Calculated bulk modulus and mean nearest-neighbour distance for crystals of four elements

This log entry collects the bulk modulus and mean nearest-neighbour distance of 10 crystals of four elements, calculated at the PET-OMAD-S level in UPET 0.3.1.

| crystal | structure | bulk modulus (GPa) | mean nearest-neighbour distance (Å) |
|---|---|---|---|
| Sc2Sb2Te5Se | Cm | 24.27 | 2.84 |
| GeSn2Te2Se2 | C2/m | 44.58 | 2.81 |
| Si2Ge2Sn3Pb | Fmm2 | 50.95 | 2.56 |
| AlInSbAs | P3m1 | 51.64 | 2.56 |
| Ge4SnSe4S | C2/m | 58.45 | 2.74 |
| Al3Ga3Sb2As4 | Pm | 58.50 | 2.49 |
| Al6As2PN3 | Cm | 111.19 | 2.04 |
| Zr2TiMoSi8 | Amm2 | 140.52 | 2.52 |
| Zn3Al2Ge3N8 | Cmm2 | 169.26 | 1.86 |
| ScAl2InN4 | P4mm | 205.48 | 2.01 |

At the top of the range sits Sc2Sb2Te5Se, with a mean nearest-neighbour distance of 2.84 Å. Zn3Al2Ge3N8 is at the bottom with 1.86 Å. Sorting by mean nearest-neighbour distance roughly reverses the order by bulk modulus, with a larger mean nearest-neighbour distance usually meaning a lower bulk modulus. Not every pair follows the tendency. The mean nearest-neighbour distance of Ge4SnSe4S is larger than that of Si2Ge2Sn3Pb (2.74 Å versus 2.56 Å), while its bulk modulus of 58.45 GPa is higher than the 50.95 GPa of Si2Ge2Sn3Pb.